Gallium-doped crystals: calculated substitution energy and distance to the site's neighbours

For this numerical experiment the substitution energy and distance to the site's neighbours of 17 gallium-doped crystals were calculated with PET-OMat-S, using UPET, and the results are collected in the following table.

| crystal | crystal structure | defect | substitution energy (eV) | mean distance to neighbours (Å) |
|---|---|---|---|---|
| BaIn2O4 | P2_1/m | Ga-doped, cell of 28 atoms | -0.143 | 2.111 |
| HfTi3Si8 | C222 | Ga-doped, cell of 24 atoms | 0.479 | 2.729 |
| SnSb2Te4 | – | Ga-doped, sheet, cell of 28 atoms | 0.134 | 3.076 |
| Si6Ge5C | Cm | Ga-doped, cell of 36 atoms | 0.121 | 2.418 |
| TaNbSi2C4 | P3m1 | Ga-doped, cell of 32 atoms | 0.728 | 2.077 |
| GeSb2Te4 | – | Ga-doped, sheet, cell of 28 atoms | -0.335 | 2.997 |
| ZrSi2 | Fddd | Ga-doped, cell of 36 atoms | 0.392 | 2.999 |
| HgS | wurtzite | Ga-doped, cell of 36 atoms | -1.290 | 2.350 |
| Zn3Si2GeN6 | P31m | Ga-doped, cell of 36 atoms | 1.289 | 1.999 |
| La2FeCoSi2 | P-4m2 | Ga-doped, cell of 24 atoms | 0.877 | 2.439 |
| NiCu2SnSe4 | I-4 | Ga-doped, cell of 32 atoms | -0.442 | 2.479 |
| Zn3CdSO3 | Pm | Ga-doped, +1.5% biaxial strain in the (001) plane, cell of 32 atoms | -0.661 | 2.040 |
| Sn2Se3S | – | Ga-doped, sheet, cell of 36 atoms | 0.332 | 2.653 |
| SiGe | Cm | Ga-doped, cell of 36 atoms | 0.296 | 2.426 |
| Al7Co | P2/m | Ga-doped, cell of 32 atoms | 0.080 | 2.854 |
| SiSn | R-3m | Ga-doped, cell of 28 atoms | -0.070 | 2.581 |
| Si3Ge2SnN8 | C2 | Ga-doped, cell of 28 atoms | 2.764 | 1.929 |

The substitution energy of Ga-doped Si3Ge2SnN8, 2.764 eV, is the highest in the set, whereas that of Ga-doped HgS, -1.290 eV, is the lowest. In the present set, the substitution energy varies without any clear dependence on the distance to the site's neighbours.

The defects are neutral, and their energies refer to atoms exchanged with the pure elements.